Crystals that contain gallium and their calculated effective electron mass, effective hole mass and minimum direct gap

The following values are calculated, not measured: effective electron mass, effective hole mass and minimum direct gap for 20 crystals that contain gallium, obtained with PBEsol in VASP.

| crystal | structure | electron mass (mₑ) | hole mass (mₑ) | minimum direct gap (eV) |
|---|---|---|---|---|
| LiGaO2 | I4_1/amd | 0.343 | 1.398 | 3.7 |
| AlGaB4N6 | Pm | 0.430 | 0.807 | 2.7 |
| AlGa2N3 | Cc | 0.215 | 0.476 | 2.5 |
| YV2GaO8 | I-4 | 3.052 | 1.733 | 1.8 |
| GaCuSiSe4 | I-4 | 0.176 | 0.341 | 1.4 |
| Ga4N3F3 | C2 | 0.200 | 1.202 | 1.4 |
| GaAlAs2 | I-42d | 0.071 | 0.159 | 1.2 |
| ScGaN2 | P2/m | 0.350 | 0.508 | 1.1 |
| GaAl3As4 | P3m1 | 0.098 | 0.210 | 1.0 |
| Sr3NbGaO7 | I4mm | 0.417 | 1.299 | 1.0 |
| ScGaIn4N6 | Cm | 0.148 | 0.407 | 0.9 |
| AlGa4As4P | Imm2 | 0.059 | 0.138 | 0.9 |
| AlGa2InAs2P2 | Pm | 0.080 | 0.149 | 0.9 |
| GaIn4P5 | I-4 | 0.058 | 0.137 | 0.8 |
| Ga2InAsP2 | I-4m2 | 0.060 | 0.128 | 0.7 |
| Ga4As3P | Cm | 0.077 | 0.127 | 0.7 |
| Al2Ga2SbAs3 | Fmm2 | 0.128 | 0.130 | 0.7 |
| AlGa5As6 | R3 | 0.048 | 0.111 | 0.6 |
| GaIn3P4 | R3m | 0.064 | 0.133 | 0.5 |
| Al2Ga2SbAs3 | R3m | 0.039 | 0.093 | 0.3 |

Of the crystals listed, YV2GaO8 has the largest effective electron mass, at 3.052 mₑ, while Al2Ga2SbAs3 (R3m) has the smallest, at 0.039 mₑ. The effective electron mass and the effective hole mass broadly rise together. Crystals with a larger effective electron mass mostly also have a larger effective hole mass. An exception is Ga4As3P: its effective electron mass (0.077 mₑ) is larger than that of AlGa4As4P (0.059 mₑ), yet its effective hole mass (0.127 mₑ) is smaller than that of AlGa4As4P (0.138 mₑ).